## Crystals of two elements: elastic constant C11, elastic constant C44, elastic constant C33 and formation energy

For 8 crystals of two elements, we calculate the elastic constant C11, elastic constant C44, elastic constant C33 and formation energy with MACE-MPA-0, running the calculations in MACE, and collect the results in the table below.

<table>
<tr><th>crystal</th><th>structure</th><th>C11 (GPa)</th><th>C44 (GPa)</th><th>C33 (GPa)</th><th>formation energy (eV/atom)</th></tr>
<tr><td>Ni2Ru3</td><td>P-3m1</td><td>205</td><td>15</td><td>369</td><td>0.55</td></tr>
<tr><td>Th2Cu</td><td>I4/mcm</td><td>94</td><td>28</td><td>84</td><td>-0.10</td></tr>
<tr><td>Ni5Sn</td><td>R32</td><td>265</td><td>53</td><td>294</td><td>-0.06</td></tr>
<tr><td>CrAl5</td><td>P6_322</td><td>153</td><td>53</td><td>158</td><td>-0.05</td></tr>
<tr><td>FeNi2</td><td>CdI2 type</td><td>308</td><td>76</td><td>354</td><td>-0.02</td></tr>
<tr><td>Ta2N</td><td>P-31m</td><td>450</td><td>106</td><td>450</td><td>-0.91</td></tr>
<tr><td>Ta5Co11</td><td>P4mm</td><td>278</td><td>107</td><td>261</td><td>-0.12</td></tr>
<tr><td>Si3N4</td><td>P6_3/m</td><td>414</td><td>111</td><td>502</td><td>-1.17</td></tr>
</table>

Where the elastic constant C11 is higher, the elastic constant C33 tends to be higher too. Compare Ta5Co11 with Ni2Ru3. The elastic constant C11 is higher for Ta5Co11, 278 GPa against 205 GPa, and still the elastic constant C33 of Ta5Co11 is lower: 261 GPa against 369 GPa. The elastic constant C11 ranges from 94 GPa for Th2Cu up to 450 GPa for Ta2N.